### Crystals of space group P4/mmm: calculated density, longitudinal speed of sound, Young's modulus and bulk modulus

Calculations with MACE-MPA-0 in MACE 0.3.16 supplied the density, longitudinal speed of sound, Young's modulus and bulk modulus shown here for 14 crystals of space group P4/mmm.

```
crystal     density (g/cm³)  longitudinal speed of sound (km/s)  Young's modulus (GPa)  bulk modulus (GPa)
Li2IBr                  3.7                                3.26                  33.32                  22
NiPdSn4                 7.9                                3.65                  58.82                  76
Nb5Mo3                  9.1                                5.55                 131.91                 217
MnZn4Ni3                8.2                                5.00                 146.56                 131
Ga2CoIr                12.2                                4.75                 147.96                 204
BaSr2Ta3O9              8.1                                5.78                 189.70                 175
Fe5Co4Pt                9.7                                5.70                 215.91                 206
CsLiNb2O6               5.2                                7.35                 224.35                 160
Ba3Hf2SnO9              7.7                                5.93                 228.13                 149
NbAlCo2                 7.6                                6.48                 228.76                 202
Hf3NbN4                12.3                                6.02                 316.44                 286
ZrHfN2                 10.4                                6.46                 322.92                 267
TaNbV2C4                8.6                                8.08                 460.13                 317
HfTaNb2C4              10.6                                7.53                 509.20                 328
```

- Sorting by bulk modulus shows a tendency: the higher the bulk modulus, the higher the Young's modulus, with some departures.
- Consider Nb5Mo3 and Ba3Hf2SnO9. Although the bulk modulus of Nb5Mo3 is higher (217 GPa against 149 GPa), its Young's modulus is lower: 131.91 GPa against 228.13 GPa.
- Also against the trend: Ga2CoIr has a higher bulk modulus than CsLiNb2O6 (204 GPa vs. 160 GPa) but a lower Young's modulus (147.96 GPa vs. 224.35 GPa).